GPAW was used with r2SCAN to calculate electron affinity, ionisation energy, surface energy and minimum direct gap. The calculations cover 9 films with (110) faces. The table below gives the results.

```
crystal,crystal structure,film,electron affinity (eV),ionisation energy (eV),surface energy (J/m²),minimum direct gap (eV)
TaC(110),zinc blende,6.8 Å,4.0,4.334,2.32,0.33
HfSi2C3(110),Cmc2_1,14.9 Å,3.1,3.787,2.25,0.67
CdSnP2(110),I-42d,4.2 Å,4.2,5.755,0.59,1.65
BP(110),zinc blende,19.2 Å,5.1,5.665,2.09,1.70
SrSe(110),rock salt,8.8 Å,1.9,4.370,0.80,2.44
Na2Se(110),antifluorite,4.8 Å,1.9,4.553,0.37,2.69
GeO2(110),I-42d,5.4 Å,5.4,8.355,1.63,3.03
BeS(110),zinc blende,5.2 Å,4.0,6.763,0.75,3.05
ZrHfO4(110),I4_1/a,7.1 Å,2.0,6.130,1.22,4.15
```

As a rule, the ionisation energy is higher in crystals whose minimum direct gap is larger. The tendency does not hold for every pair. For SrSe(110), the minimum direct gap is larger than for CdSnP2(110) (2.44 eV and 1.65 eV), but the ionisation energy is lower (4.370 eV and 5.755 eV). The minimum direct gap is largest for ZrHfO4(110) (4.15 eV) and smallest for TaC(110) (0.33 eV).